## Crystals that contain platinum: shortest interatomic distance and c/a ratio

For 8 crystals that contain platinum, the shortest interatomic distance and c/a ratio were calculated with PBEsol in the unnamed code and are given in the table. The formula alone determines the mean atomic mass given in the table.

```json
[
  {"crystal": "ZrPt3", "structure": "P6_3/mmc", "mean atomic mass (u)": 169.12, "shortest distance (Å)": 2.77, "c/a": 1.63},
  {"crystal": "TiPt3", "structure": "P6_3/mmc", "mean atomic mass (u)": 158.28, "shortest distance (Å)": 2.75, "c/a": 1.63},
  {"crystal": "PtTe2", "structure": "P-3m1", "mean atomic mass (u)": 150.09, "shortest distance (Å)": 2.67, "c/a": 1.24},
  {"crystal": "AlPt3", "structure": "P4/mbm", "mean atomic mass (u)": 153.06, "shortest distance (Å)": 2.55, "c/a": 1.44},
  {"crystal": "PtSe2", "structure": "CdI2 type", "mean atomic mass (u)": 117.67, "shortest distance (Å)": 2.50, "c/a": 1.24},
  {"crystal": "Al3Pt2", "structure": "P-3m1", "mean atomic mass (u)": 94.22, "shortest distance (Å)": 2.50, "c/a": 1.23},
  {"crystal": "PtS2", "structure": "CdI2 type", "mean atomic mass (u)": 86.40, "shortest distance (Å)": 2.37, "c/a": 1.23},
  {"crystal": "LaPt3Si", "structure": "P4mm", "mean atomic mass (u)": 150.45, "shortest distance (Å)": 2.31, "c/a": 1.33}
]
```

The largest shortest interatomic distance in the table belongs to ZrPt3 (2.77 Å), the smallest to LaPt3Si (2.31 Å). Shortest interatomic distance and mean atomic mass tend to rise together in this table. Al3Pt2 and LaPt3Si do not fit. The shortest interatomic distance is larger for Al3Pt2 (2.50 Å against 2.31 Å), while the mean atomic mass of Al3Pt2 is lower (94.22 u against 150.45 u).